This table collects the work function and density of states near the Fermi level of 8 films that contain silicon. The values come from r2SCAN calculations carried out in VASP. Prior to the calculations, each structure was relaxed using PBEsol.

```
crystal           crystal structure                     film  work function (eV)  DOS within 0.2 eV of the Fermi level (states/eV per atom)
Hf3Ta2NbSi4(100)                  –  14 Å, Nb at the surface                 4.3                                                       0.67
PtIrSi2(010)                 P2_1/m                    3.6 Å                 4.8                                                       0.47
HfTiSiC(100)                 Pmn2_1                    9.1 Å                 3.4                                                       0.63
TiVSi2(100)                    Immm                    6.8 Å                 4.0                                                       0.73
PtSi(001)                      Pnma                    5.9 Å                 4.8                                                       0.50
SiC(100)                       Ama2                    7.2 Å                 4.7                                                       0.17
TiWSi4(010)                    Amm2                    6.7 Å                 4.7                                                       0.54
CoNiSiGe(100)                  P2_1                   13.5 Å                 4.7                                                       0.51
```

A larger work function generally goes with a lower density of states near the Fermi level. Compare PtSi(001) and SiC(100). The work function is larger for PtSi(001) (4.8 eV) than for SiC(100) (4.7 eV), while the density of states near the Fermi level is higher for PtSi(001) (0.50 states/eV per atom) than for SiC(100) (0.17 states/eV per atom). The 3 crystals that contain titanium have a mean density of states near the Fermi level of 0.63 states/eV per atom, against 0.46 states/eV per atom for the others.